The maximum shift of a host atom and defect formation energy below were calculated for 10 point defects in crystals that contain tin with PET-OMat-S, using UPET.

| crystal | crystal structure | defect | max. shift of a host atom (Å) | defect formation energy (eV) |
|---|---|---|---|---|
| Si7SnC8 | Pm | Si vacancy (site 1 of 7), cell of 31 atoms | 0.200 | 7.028 |
| PbSnS2 | Amm2 | S-on-Pb antisite, cell of 24 atoms | 0.156 | 2.551 |
| Zr3Sn | Fm-3m | Sn vacancy, cell of 31 atoms | 0.188 | 2.453 |
| Ge5SnN8 | Pm | Cu interstitial, cell of 29 atoms | 0.433 | 1.505 |
| CdSnTeSe | R3m | Te vacancy, cell of 27 atoms | 0.516 | 1.354 |
| Si2Ge3Sn | P3m1 | H interstitial, cell of 49 atoms | 0.709 | 1.099 |
| Mn6SnBi | P-6m2 | Mn vacancy (10-fold site), cell of 23 atoms | 0.098 | 1.046 |
| Si2GeSn | R3m | Sn-on-Ge antisite, cell of 52 atoms | 0.144 | 0.119 |
| Si3Ge6SnPb2 | P31m | Pb-on-Si antisite (next to 3 Ge and 1 Pb), cell of 36 atoms | 0.237 | 0.078 |
| Si4GeSn2C5 | Pm | Li interstitial, cell of 25 atoms | 0.368 | −0.414 |

At 0.709 Å, the maximum shift of a host atom of the H interstitial in Si2Ge3Sn is the largest in the table. At 0.098 Å, that of the Mn vacancy in Mn6SnBi is the smallest. The defect formation energy says little about the maximum shift of a host atom in this set of crystals. The defects are neutral, and their energies are for atoms exchanged with the pure elements.